# Data brief: minimum optical phonon frequency, Fermi velocity and mean nearest-neighbour distance of crystals that contain tantalum

Calculated values of minimum optical phonon frequency, Fermi velocity and mean nearest-neighbour distance are given for 11 crystals that contain tantalum. The calculations used LDA in Quantum ESPRESSO 7.5. Mean atomic masses are taken from the formulae, not from the calculations.

| crystal | structure | mean atomic mass (u) | min. optical phonon at Γ (cm⁻¹) | mean Fermi velocity (×10⁵ m/s) | mean nearest-neighbour distance (Å) |
|---|---|---|---|---|---|
| TiTaCN | P4/mmm | 63.7 | 222.1 | 8.161 | 2.149 |
| HfTaC2 | P4/mmm | 95.9 | 165.9 | 7.896 | 2.237 |
| TaRh | P4/mmm | 141.9 | 142.8 | 6.468 | 2.752 |
| TaPt | P4/mmm | 188.0 | 121.4 | 6.436 | 2.769 |
| TaMoN2 | P-3m1 | 76.2 | 176.9 | 6.290 | 2.171 |
| TaAl | P4/mmm | 104.0 | 218.4 | 5.506 | 2.777 |
| TaPd | P4/mmm | 143.7 | 133.2 | 5.358 | 2.761 |
| TaNbN2 | P-6m2 | 75.5 | 187.6 | 4.750 | 2.200 |
| TaNi2Pb | Heusler | 126.4 | 111.7 | 4.723 | 2.659 |
| TaInNi2 | Heusler | 103.3 | 143.5 | 3.731 | 2.613 |
| TiTaRu2 | Heusler | 107.7 | 169.6 | 3.640 | 2.660 |

Of all the entries, TiTaCN has the highest minimum optical phonon frequency, at 222.1 cm⁻¹. The lowest minimum optical phonon frequency, 111.7 cm⁻¹, is found for TaNi2Pb. Where the minimum optical phonon frequency is higher, the mean atomic mass is mostly lower.

TaAl and HfTaC2 run against this: TaAl has the higher minimum optical phonon frequency (218.4 cm⁻¹ against 165.9 cm⁻¹), yet its mean atomic mass is higher, 104.0 u against 95.9 u. The 3 crystals that contain nitrogen have a mean minimum optical phonon frequency of 195.5 cm⁻¹, against 150.8 cm⁻¹ for the others.